The maximum atomic spin moment and maximum gap near the Fermi level of point defects in crystals that contain oxygen

For this report, the maximum atomic spin moment and maximum gap near the Fermi level of 16 point defects in crystals that contain oxygen were calculated with PBE+U using SIESTA, and the results are collected in the following table. Before these calculations, the structures of the crystals had been relaxed with a different method, PBE.

```
crystal     crystal structure                                                                      defect  max. spin moment of an atom (μB)  max. gap near the Fermi level (eV)
MgTiB2O6                  R-3                                                  Al-doped, cell of 40 atoms                               0.1                               3.072
KLiNb2O6                   R3                                                  Ti-doped, cell of 30 atoms                               0.2                               3.880
NbVO5                      Cm                                                  Hf-doped, cell of 28 atoms                               0.2                               1.709
BiVO4                I4_1/amd                                                 V vacancy, cell of 35 atoms                               0.3                               1.714
ScInCu2O4                P2/m                                            O interstitial, cell of 33 atoms                               0.4                               0.637
BaTiO3                   Amm2                                                   N-doped, cell of 30 atoms                               0.6                               1.170
KLaTi2O6                 Amm2                                                   N-doped, cell of 30 atoms                               0.8                               1.641
BaSrTi2O6                 R3m                                  Ti vacancy (site 1 of 2), cell of 29 atoms                               0.8                               2.156
BaZrO3       cubic perovskite                                                   V-doped, cell of 40 atoms                               1.1                               1.359
MgNiO2                   R-3m                                                 O vacancy, cell of 27 atoms                               1.7                               0.630
TiSiO4                  I-4m2  Ti interstitial, −1.5% biaxial strain in the (001) plane, cell of 25 atoms                               2.1                               2.416
VCr2AlO6                   R3                                                  Sn-doped, cell of 40 atoms                               3.1                               1.689
Ti3MnO8                P6_3mc                                                  Sn-doped, cell of 24 atoms                               3.2                               2.183
ZrTi2Pb3O9               P4mm                                                  Fe-doped, cell of 30 atoms                               3.5                               1.149
AlFeBi2O6                  R3                                                  Pb-doped, cell of 30 atoms                               4.1                               1.655
LiNbMnO4               P4_322                                                Li vacancy, cell of 27 atoms                               4.5                               2.387
```

At 4.5 μB, the maximum atomic spin moment of the Li vacancy in LiNbMnO4 is the largest in the table, whereas Al-doped MgTiB2O6 has the smallest maximum atomic spin moment, with 0.1 μB. Knowing the maximum atomic spin moment of a crystal in this table does not give a clear indication of its maximum gap near the Fermi level.